### Density of states near the Fermi level and work function across films with (110) faces

We run r2SCAN+SOC calculations in VASP 6.6.1 on 6 films with (110) faces and collect their density of states near the Fermi level and work function in the table below. We take the crystal structures as relaxed beforehand with PBEsol, and compute everything here on top of them.

| crystal | crystal structure | film | DOS within 0.2 eV of the Fermi level (states/eV per atom) | work function (eV) |
|---|---|---|---|---|
| LaPtGe(110) | I4_1md | 7.5 Å | 0.7 | 3.54 |
| ReWMo(110) | – | 9 Å, Re at the surface | 0.8 | 4.95 |
| LiBi(110) | P4/mmm | 16.5 Å | 0.3 | 3.71 |
| CoNi(110) | P4/mmm | 8.6 Å | 0.8 | 4.69 |
| WMo2(110) | – | 9 Å, Mo at the surface | 0.8 | 4.75 |
| RhPb(110) | CsCl type | 4.7 Å | 0.8 | 4.47 |

The table shows a clear tendency. Crystals whose work function is larger mostly have a density of states near the Fermi level that is higher too. One exception shows up with LiBi(110) and LaPtGe(110): LiBi(110) has the larger work function (3.71 eV against 3.54 eV), and still its density of states near the Fermi level is lower, 0.3 states/eV per atom against 0.7 states/eV per atom. The work function runs from 3.54 eV for LaPtGe(110) up to 4.95 eV for ReWMo(110).